**Substitution energy and density of states near the Fermi level of gallium-doped crystals that contain germanium**

Here we compare 8 gallium-doped crystals that contain germanium. For each one the table gives the substitution energy and density of states near the Fermi level. The values come from r2SCAN calculations in the unnamed plane-wave code.

```
crystal      crystal structure                      defect  substitution energy (eV)  DOS within 0.4 eV of the Fermi level (states/eV per atom)
Ti10Si3Ge3               P-62m  Ga-doped, cell of 32 atoms                       0.8                                                       0.65
Ti2Si3Ge                    P2  Ga-doped, cell of 36 atoms                       0.1                                                       0.36
Ti4Co7Ge6                Im-3m  Ga-doped, cell of 34 atoms                       0.1                                                       0.67
Si3Ge6Sn                   R3m  Ga-doped, cell of 30 atoms                       0.1                                                       0.10
TaGe2                   P6_222  Ga-doped, cell of 27 atoms                      -0.3                                                       0.30
PdPt3Si2Ge2                 Pm  Ga-doped, cell of 32 atoms                      -0.4                                                       0.24
Si2Ge2SnC                   Cm  Ga-doped, cell of 36 atoms                      -0.7                                                       0.11
GeSn6C5                   P3m1  Ga-doped, cell of 36 atoms                      -1.8                                                       0.07
```

As a rule, a higher density of states near the Fermi level comes with a higher substitution energy. The rule is a tendency, not a law. Ga-doped Si3Ge6Sn has a density of states near the Fermi level of 0.10 states/eV per atom and a substitution energy of 0.1 eV. Ga-doped TaGe2 has a higher density of states near the Fermi level, 0.30 states/eV per atom. Its substitution energy, -0.3 eV, is nonetheless lower. This pair goes against the trend. The substitution energy ranges from -1.8 eV for Ga-doped GeSn6C5 to 0.8 eV for Ga-doped Ti10Si3Ge3.

All defects here are neutral, and we take their energies for atoms exchanged with the pure elements.